### A table of films with (010) faces with their mean nearest-neighbour distance, density of states near the Fermi level and surface energy

Below are 7 films with (010) faces. Their mean nearest-neighbour distance, density of states near the Fermi level and surface energy come from PBE calculations carried out in GPAW.

| crystal | crystal structure | film | mean nearest-neighbour distance (Å) | DOS within 0.2 eV of the Fermi level (states/eV per atom) | surface energy (J/m²) |
|---|---|---|---|---|---|
| Ti2GaSi(010) | Pmc2_1 | 10.2 Å | 2.56 | 1.1 | 2.1 |
| FeNi(010) | P4/mmm | 7.2 Å | 2.45 | 1.2 | 2.3 |
| CoNiGe2(010) | Pmc2_1 | 17.9 Å | 2.33 | 0.4 | 1.8 |
| CoAuSi2(010) | Pmc2_1 | 12.0 Å | 2.34 | 0.6 | 1.3 |
| Cu2AgSn(010) | P2_1/m | 4.5 Å | 2.68 | 0.6 | 0.7 |
| NiPtGe2(010) | Pmc2_1 | 6.1 Å | 2.42 | 0.6 | 1.5 |
| NbW(010) | Cmme | 4.6 Å | 2.67 | 1.2 | 2.7 |

Of all entries, NbW(010) has the highest surface energy (2.7 J/m²) and Cu2AgSn(010) has the lowest (0.7 J/m²). Crystals with a higher surface energy mostly have a higher density of states near the Fermi level as well. The tendency does not hold for CoNiGe2(010) and CoAuSi2(010). Although CoNiGe2(010) has the higher surface energy, 1.8 J/m² compared with 1.3 J/m², its density of states near the Fermi level of 0.4 states/eV per atom is lower than the 0.6 states/eV per atom of CoAuSi2(010).